**Computed density, Poisson's ratio and elastic constant C12 for crystals of three elements**

We calculated the density, Poisson's ratio and elastic constant C12 of 9 crystals of three elements with PET-OMat-S, using UPET 0.3.1, and list them in the following table.

| crystal | structure | density (g/cm³) | Poisson's ratio | C12 (GPa) |
|---|---|---|---|---|
| CdHgS2 | P-4m2 | 5.90 | 0.35 | 29 |
| TaAl10W | P312 | 5.55 | 0.18 | 46 |
| HfRu2N3 | P-3m1 | 11.36 | 0.29 | 238 |
| FeNi6Pd | P4/mmm | 9.29 | 0.30 | 155 |
| Co2AgIr | P3m1 | 12.70 | 0.32 | 144 |
| Mn2ReSn | Heusler | 12.27 | 0.42 | 213 |
| Hg3SeS2 | I-4m2 | 7.30 | 0.34 | 24 |
| CoMoGe | P-62m | 9.30 | 0.31 | 128 |
| Mg5Co9P7 | P-6 | 5.47 | 0.31 | 108 |

The elastic constant C12 is highest for HfRu2N3, at 238 GPa, and lowest for Hg3SeS2, at 24 GPa. In most cases, the higher the elastic constant C12, the higher the density. Mg5Co9P7 runs against this trend: its elastic constant C12 is higher than that of Hg3SeS2 (108 GPa against 24 GPa), yet its density is lower (5.47 g/cm³ against 7.30 g/cm³).